**Mean nearest-neighbour distance and surface energy: results for films that contain tantalum**

This table covers 10 films that contain tantalum. Listed are mean nearest-neighbour distance and surface energy, calculated at the PET-OMAD-S level with UPET.

```
crystal	crystal structure	film	mean nearest-neighbour distance (Å)	surface energy (J/m²)
TaVO5(010)	P2_1/m	9.3 Å	1.785	0.7
Ti2TaBi(110)	P4/mmm	7.4 Å	2.772	1.3
TaN(10-10)	NiAs type	10.1 Å	2.144	2.0
Ta2AlCu(110)	Pmmm	9.2 Å	2.712	2.2
Ta2NbIr(110)	Heusler	6.8 Å	2.700	2.5
ZrTaN2(11-20)	P-6m2	6.1 Å	2.084	2.5
TaCo2(10-10)	P6_3/mmc	4.1 Å	2.377	2.9
TaNbCN(11-20)	P3m1	4.5 Å	2.043	3.1
TaW(110)	Cmme	9.2 Å	2.639	3.2
TaC(110)	rock salt	11.0 Å	2.165	3.5
```

The data show no consistent pattern between surface energy and mean nearest-neighbour distance. Of all entries, Ti2TaBi(110) shows the largest mean nearest-neighbour distance and TaVO5(010) the smallest: 2.772 Å against 1.785 Å.